### Crystals of space group I-4 compared by effective hole mass and mean nearest-neighbour distance

This table holds effective hole mass and mean nearest-neighbour distance for 10 crystals of space group I-4. The values come from r2SCAN calculations in VASP 6.6.1. Unlike the other columns, the mean atomic mass follows directly from the formula.

| crystal | mean atomic mass (u) | hole mass (mₑ) | mean nearest-neighbour distance (Å) |
|---|---|---|---|
| Cd5Te4Se | 115.1 | 0.211 | 2.754 |
| AlInAg2Te4 | 108.5 | 0.257 | 2.699 |
| Zn5Te4Se | 91.6 | 0.239 | 2.557 |
| BeAg2SnSe4 | 82.4 | 0.342 | 2.388 |
| InAg2BSe4 | 82.2 | 0.678 | 2.292 |
| Ga2AgAuS4 | 71.6 | 0.407 | 2.349 |
| MgZnSi2As4 | 55.7 | 0.225 | 2.403 |
| Ga2CdS4 | 54.3 | 0.535 | 2.322 |
| ZnCuAgSiS4 | 49.1 | 0.594 | 2.239 |
| GeCS4 | 35.5 | 0.525 | 1.904 |

As a rule, a larger mean nearest-neighbour distance goes with a smaller effective hole mass in this table. Compare AlInAg2Te4 and MgZnSi2As4: the mean nearest-neighbour distance is 2.699 Å against 2.403 Å, the effective hole mass 0.257 mₑ against 0.225 mₑ, so AlInAg2Te4 combines a larger mean nearest-neighbour distance with an effective hole mass that is larger. Another pair runs against the tendency: InAg2BSe4 has the larger mean nearest-neighbour distance (2.292 Å, against 1.904 Å for GeCS4) but the larger effective hole mass (0.678 mₑ, against 0.525 mₑ).